The density of states near the Fermi level and mean nearest-neighbour distance of crystals that contain magnesium

The table below lists the density of states near the Fermi level and mean nearest-neighbour distance of 12 crystals that contain magnesium, which I calculated with rev-vdW-DF2 in VASP.

```
crystal	structure	DOS within 0.2 eV of the Fermi level (states/eV per atom)	mean nearest-neighbour distance (Å)
MgCu3O4	Amm2	0.950	1.95
MgGe2	rutile	0.544	2.44
MgIrAs2	R3m	0.535	2.42
MgTl2C2	P-3m1	0.410	2.39
MgCu3O4	I4mm	0.392	1.95
MgNiN2Cl2	Amm2	0.369	2.01
MgSiAsP	R3m	0.350	2.37
MgAlSi	P4/nmm	0.350	2.64
Mg2Pd	antifluorite	0.323	2.72
MgFeSn2H6	Amm2	0.284	1.69
Mg2Ge2Te3Se3	Cm	0.158	2.69
MgNiSn2H6	Amm2	0.107	1.64
```

I find the highest density of states near the Fermi level for MgCu3O4 (Amm2), at 0.950 states/eV per atom, and the lowest for MgNiSn2H6, at 0.107 states/eV per atom. Here mean nearest-neighbour distance and density of states near the Fermi level do not follow each other in any obvious way.